The data set covers 15 point defects in crystals that contain cobalt. For each crystal it gives distance to the site's neighbours and change in volume per atom, calculated with PET-OMat-S using UPET.

```
crystal    crystal structure                      defect  mean distance to neighbours (Å)  change in volume (%)
MnCoTeC               Pmn2_1  As-doped, cell of 32 atoms                            2.467                 3.670
Co8Si7Ge                  R3                    12.5% Ru                            2.607                 2.924
CoSi2               fluorite  Pd-doped, cell of 24 atoms                            2.468                 3.117
CoSi               CsCl type                      25% Pt                            2.491                10.169
Al3CoNiIr               P4mm                    8.33% Ge                            2.726                 0.469
Ti2Al3Co3                R3m                    16.7% Cd                            2.982                 3.081
Fe2CoNi2              I4/mmm  Ga-doped, cell of 25 atoms                            2.543                 1.030
Fe2CoGe                F-43m  Mn-doped, cell of 32 atoms                            2.491                -0.017
CoGe                   P2_13  Si-doped, cell of 32 atoms                            2.631                -0.849
LuGa5Co               P4/mmm  Sn-doped, cell of 28 atoms                            2.610                 1.773
Co2NiSi6              I4/mmm  Pt-doped, cell of 45 atoms                            2.471                 1.623
CoNi3Si8                Cmmm  Fe-doped, cell of 24 atoms                            2.301                -0.735
Co5Pd2                  R-3m                       5% Ni                            2.545                -0.024
Al5Co2              P6_3/mmc  Pb-doped, cell of 28 atoms                            2.738                 4.082
Co2Ag              CdI2 type                    12.5% Au                            2.721                 4.923
```

The distance to the site's neighbours ranges from 2.301 Å for Fe-doped CoNi3Si8 to 2.982 Å for Ti2Al3Co3 with 16.7% Cd. The distances to the site's neighbours and the changes in volume per atom in this table are not clearly related. The 3 crystals that contain aluminium have a mean distance to the site's neighbours of 2.815 Å. The others have a mean of 2.529 Å.